**Crystals that contain scandium: calculated volume per atom, formation energy and minimum direct gap**

We calculated the volume per atom, formation energy and minimum direct gap for 17 crystals that contain scandium and collected the results in the table below. The method was PBE, and the program was VASP. Unlike the other columns, the mean atomic mass needed no calculation. We worked it out from the formula.

| crystal | volume per atom (Å³) | formation energy (eV/atom) | mean atomic mass (u) | minimum direct gap (eV) |
|---|---|---|---|---|
| Sc4CdAs4S (R3m) | 28.2 | -0.85 | 62.4 | 1.41 |
| La2ScTaO7 (Cmmm) | 14.5 | -3.18 | 56.0 | 2.80 |
| LaLuSc2O6 (I-42m) | 12.8 | -3.40 | 50.0 | 3.46 |
| Y2ScInN4 (I4/mmm) | 13.6 | -1.22 | 49.2 | 0.49 |
| ScInN2 (I-42d) | 15.3 | -0.75 | 46.9 | 2.25 |
| LaScO3 (R3c) | 13.7 | -3.52 | 46.4 | 4.21 |
| LuScAlGaO6 (Cm) | 11.4 | -2.92 | 41.3 | 3.49 |
| LaScAl2O6 (P-3m1) | 12.1 | -3.11 | 33.4 | 3.89 |
| Sc3GaN4 (Pmmm) | 11.2 | -1.39 | 32.6 | 0.52 |
| YSc3O6 (R3) | 12.6 | -3.53 | 32.0 | 4.35 |
| ScAl2Ga2N5 (C2/m) | 9.6 | -0.82 | 30.8 | 2.29 |
| YScAl2O6 (I-42m) | 10.0 | -3.19 | 28.4 | 3.01 |
| Sc6AlN7 (Immm) | 11.1 | -1.77 | 28.2 | 0.47 |
| KScTi2O6 (Amm2) | 12.3 | -2.90 | 27.6 | 3.12 |
| Sc3AlN4 (C2/m) | 10.8 | -1.66 | 27.2 | 1.34 |
| YScB2N4 (Cm) | 12.5 | -0.90 | 26.4 | 0.74 |
| ScAl4GaN6 (P3m1) | 11.5 | -1.24 | 25.6 | 3.08 |

Looking down the volume per atom column, we found the largest value for Sc4CdAs4S (28.2 Å³) and the smallest for ScAl2Ga2N5 (9.6 Å³). As a rule, a higher mean atomic mass went along with a larger volume per atom in this table. The rule was a tendency, and it had exceptions. Not all crystals followed this. Compared with ScAl4GaN6, ScAl2Ga2N5 had a higher mean atomic mass, 30.8 u against 25.6 u, and still a smaller volume per atom, 9.6 Å³ against 11.5 Å³. Likewise, Sc3GaN4 had a higher mean atomic mass than YScB2N4 (32.6 u versus 26.4 u). Its volume per atom, however, was smaller: we obtained 11.2 Å³ for Sc3GaN4 and 12.5 Å³ for YScB2N4. It is common for PBE to give slightly larger volumes than measurement does, and so slightly lower densities.